### The work function and surface energy of films with (010) faces

In the table, 18 films with (010) faces appear with their work function and surface energy. Each value was calculated with PBEsol in the unnamed code.

```
crystal          crystal structure    film  work function (eV)  surface energy (J/m²)
HgSnPb2(010)                    Cm   5.1 Å                 4.1                    0.4
InSn(010)                     C2/m  10.1 Å                 4.0                    0.5
AlBP2(010)                      Cm   8.3 Å                 5.1                    0.9
LaSi(010)                     Pnma   5.9 Å                 3.1                    1.1
Pt2SiGe(010)                P2_1/m   5.5 Å                 4.8                    1.5
WP2(010)                    Cmc2_1  22.3 Å                 5.0                    1.7
AlCu3(010)                  P2_1/m   4.0 Å                 4.5                    1.8
HfTiSiGe(010)                   Pm  16.5 Å                 3.8                    1.9
Ta2VC3(010)                   Immm   4.4 Å                 3.6                    1.9
NiCu2(010)                    Immm   3.5 Å                 5.0                    2.1
ZrTiSi2(010)                Pmc2_1  15.4 Å                 3.8                    2.5
TaWMoP3(010)                  Amm2   4.9 Å                 4.6                    2.6
TiW(010)                      Cmmm  11.3 Å                 4.7                    2.7
TiNi2Pt2Mo(010)                 Cm   6.8 Å                 4.5                    2.7
Ti3NbCN3(010)                   Cm   4.5 Å                 3.6                    3.2
TaNb3Ru4(010)                 Cmmm   5.9 Å                 4.5                    3.3
TaW6(010)                     Fmmm  11.2 Å                 4.9                    3.5
W4Mo(010)                     Fmmm   8.9 Å                 4.9                    3.5
```

We split the table into the 3 crystals that contain molybdenum and the others. The mean surface energy was 2.9 J/m² for the first group and 1.9 J/m² for the second. Sorting the crystals by work function left their surface energy values in no recognisable order.